We used UPET with PET-OMat-S to calculate the surface energy and mean nearest-neighbour distance of 12 films with (0001) faces that contain titanium. The table shows what came out.

```
crystal,crystal structure,film,surface energy (J/m²),mean nearest-neighbour distance (Å)
TiW4(0001),R-3m,4.6 Å,3.25,2.51
Ti3N2(0001),R-3c,9.5 Å,2.61,2.02
TiNi3(0001),P6_3/mmc,18.5 Å,2.07,2.49
Ti(0001),P6/mmm,6.5 Å,1.79,2.66
TiNiO3(0001),R-3,18.1 Å,1.74,1.89
HfTi3(0001),P6_3/mmc,7.0 Å,1.72,2.86
TiPd3(0001),P6_3/mmc,4.5 Å,1.48,2.56
Ti3Sn(0001),P6_3/mmc,4.8 Å,1.33,2.76
Ti2O3(0001),R-3c,7.0 Å,1.23,1.92
TiGe(0001),P6_3/mmc,10.1 Å,1.15,2.52
Ti3Se4(0001),P6_3/m,7.1 Å,0.67,2.48
TiZnO3(0001),R-3,13.8 Å,0.51,1.91
```

- For these crystals, the mean nearest-neighbour distance does not follow the surface energy in any obvious way.
- Of all the crystals in the table, HfTi3(0001) has the largest mean nearest-neighbour distance (2.86 Å) and TiNiO3(0001) the smallest (1.89 Å).
- TiNiO3(0001) and HfTi3(0001) have nearly the same surface energy (1.74 J/m² and 1.72 J/m²), but their mean nearest-neighbour distances are clearly different (1.89 Å and 2.86 Å).